We calculated the surface energy and mean nearest-neighbour distance of 7 films that contain copper with PET-MAD-S 1.6, using UPET, and list them in the table.

| crystal | crystal structure | film | surface energy (J/m²) | mean nearest-neighbour distance (Å) |
|---|---|---|---|---|
| CuAuSn8(010) | C222 | 5.8 Å | 0.30 | 2.721 |
| Al4Cu(110) | I4/mmm | 6.0 Å | 1.24 | 2.657 |
| CuPt(10-10) | R-3m | 4.7 Å | 2.09 | 2.510 |
| Al2CuRh(010) | C2/m | 8.6 Å | 1.80 | 2.500 |
| In2CuAsSe2(100) | I-4m2 | 4.2 Å | 0.40 | 2.484 |
| GaCuS2(110) | I-42d | 7.6 Å | 0.55 | 2.231 |
| CuO(101) | P4_2/mmc | 7.6 Å | 0.80 | 1.847 |

The surface energy does not follow the mean nearest-neighbour distance in any clear way here.